Mean nearest-neighbour distance, surface energy and work function of films with (10-10) faces that contain silver

Below are 10 films with (10-10) faces that contain silver with their mean nearest-neighbour distance, surface energy and work function, all computed with PBE using VASP 6.6.1.

| crystal | crystal structure | film | mean nearest-neighbour distance (Å) | surface energy (J/m²) | work function (eV) |
|---|---|---|---|---|---|
| AgPt(10-10) | R-3m | 4.1 Å | 2.720 | 1.355 | 5.13 |
| Na2AgSn(10-10) | P6_3/mmc | 8.4 Å | 3.003 | 0.527 | 3.19 |
| NiAgSn2(10-10) | P-3m1 | 7.2 Å | 2.599 | 0.803 | 4.08 |
| AgAu(10-10) | R-3m | 5.9 Å | 2.844 | 0.854 | 4.76 |
| CoAg(10-10) | R-3m | 4.7 Å | 2.456 | 1.057 | 4.53 |
| CrAgO2(10-10) | R-3m | 4.4 Å | 1.937 | 1.732 | 4.42 |
| LiAg(10-10) | R-3m | 4.2 Å | 2.750 | 0.716 | 3.60 |
| InAgO2(10-10) | R-3m | 4.8 Å | 2.066 | 1.361 | 5.53 |
| Ag(10-10) | P6_3/mmc | 5.1 Å | 2.865 | 0.747 | 4.50 |
| CaAgP(10-10) | P-62m | 18.3 Å | 2.734 | 0.947 | 2.55 |

Sorting by mean nearest-neighbour distance roughly reverses the order by surface energy, with lower surface energies mostly among crystals of larger mean nearest-neighbour distance. An exception: CaAgP(10-10) has a larger mean nearest-neighbour distance than NiAgSn2(10-10) (2.734 Å against 2.599 Å), yet its surface energy is higher (0.947 J/m² against 0.803 J/m²). Although AgPt(10-10) and LiAg(10-10) almost match in mean nearest-neighbour distance, at 2.720 Å and 2.750 Å, their surface energies differ clearly, at 1.355 J/m² and 0.716 J/m².